The table lists the band gap and electron affinity of 6 films that contain gallium, as calculated with vdW-DF2 in SIESTA. All structures had been relaxed beforehand, with r2SCAN.

```json
[
  {"crystal": "LiGaSe2(110)", "crystal structure": "I-42d", "film": "6.2 Å", "band gap (eV)": 2.3, "electron affinity (eV)": 3.64},
  {"crystal": "ScAl2GaO6(10-10)", "crystal structure": "P-3m1", "film": "5.4 Å", "band gap (eV)": 2.2, "electron affinity (eV)": 4.52},
  {"crystal": "GaCuSe2(110)", "crystal structure": "I-42d", "film": "3.9 Å", "band gap (eV)": 2.1, "electron affinity (eV)": 3.65},
  {"crystal": "AlGa2As2P(010)", "crystal structure": "Imm2", "film": "4.0 Å", "band gap (eV)": 1.7, "electron affinity (eV)": 3.66},
  {"crystal": "GaIn2SbAs2(100)", "crystal structure": "Imm2", "film": "8.6 Å", "band gap (eV)": 0.8, "electron affinity (eV)": 4.11},
  {"crystal": "Al4GaSb5(100)", "crystal structure": "Imm2", "film": "6.5 Å", "band gap (eV)": 0.3, "electron affinity (eV)": 4.57}
]
```

Crystals with a larger band gap tend to have a smaller electron affinity. An exception is found for ScAl2GaO6(10-10) and AlGa2As2P(010): the band gap of ScAl2GaO6(10-10) is larger (2.2 eV against 1.7 eV), yet its electron affinity is larger (4.52 eV against 3.66 eV). Among the listed crystals, the band gap is largest for LiGaSe2(110), at 2.3 eV, and smallest for Al4GaSb5(100), at 0.3 eV.